Debye temperature, Young's modulus, bulk modulus and mean nearest-neighbour distance of crystals of three elements

This table gathers calculated Debye temperature, Young's modulus, bulk modulus and mean nearest-neighbour distance for 11 crystals of three elements. The calculations were done in VASP 6.6.1 with PBE.

```
crystal               elastic Debye temperature (K)  Young's modulus (GPa)  bulk modulus (GPa)  mean nearest-neighbour distance (Å)
Mg2SnO4 (Imma)                               558.00                  173.7                 131                                2.039
ZrGeO4 (P4/nbm)                              536.23                  198.5                 215                                1.877
ZrCoP2 (P4/nmm)                              506.96                  215.8                 160                                2.440
NaCuO (P4/mmm)                               400.52                   85.3                  58                                2.034
FeCoF4 (Cmmm)                                396.84                   87.3                 102                                2.020
Si3Ge2Sn (Imm2)                              388.50                  113.3                  67                                2.462
NaLiS (half-Heusler)                         324.19                   31.9                  33                                2.688
Li6CdCl8 (Fm-3m)                             306.42                   39.1                  27                                2.616
K5Ca2P3 (I4/mmm)                             281.18                   34.7                  22                                3.238
MgHgTe2 (P6_3mc)                             150.07                   32.7                  34                                2.837
K2AgBi (Cmcm)                                134.41                   20.7                  16                                3.238
```

On the whole, the mean nearest-neighbour distance goes down as the Debye temperature goes up: where the Debye temperature is higher, the mean nearest-neighbour distance tends to be smaller. Mg2SnO4 and FeCoF4 go against this. Although Mg2SnO4 has the higher Debye temperature of the two, 558.00 K against 396.84 K, its mean nearest-neighbour distance is larger, 2.039 Å against 2.020 Å.